### Crystals of space group R3 that contain oxygen: minimum direct gaps

Calculations with r2SCAN in GPAW 26.7.0 gave the minimum direct gaps of 7 crystals of space group R3 that contain oxygen. The table shows the results. These calculations start from structures relaxed beforehand with PBE. The column for mean atomic mass does not come from the calculations. It is taken from the formula. Whether every crystal here can be made is not shown by these calculations. Some have only been described on paper.

\begin{tabular}{lrr}
\hline
crystal & minimum direct gap (eV) & mean atomic mass (u) \\
\hline
LiTa2CuO6 & 1.25 & 52.84 \\
LiTa2AuO6 & 2.06 & 66.18 \\
Mg2WGeO6 & 2.16 & 40.11 \\
LiTa2AgO6 & 2.70 & 57.27 \\
ScAlIn2O6 & 3.02 & 39.76 \\
Sc3InO6 & 4.43 & 34.57 \\
LuSc2AlO6 & 5.02 & 38.79 \\
\hline
\end{tabular}

There is an inverse trend between the mean atomic mass and the minimum direct gap. Crystals with a higher mean atomic mass mostly show a smaller minimum direct gap. An exception is LiTa2AuO6. Its mean atomic mass of 66.18 u is higher than the 52.84 u of LiTa2CuO6. Its minimum direct gap of 2.06 eV is larger than the 1.25 eV of LiTa2CuO6. Of all crystals here, LuSc2AlO6 has the largest minimum direct gap, with 5.02 eV. At the other end is LiTa2CuO6, with 1.25 eV.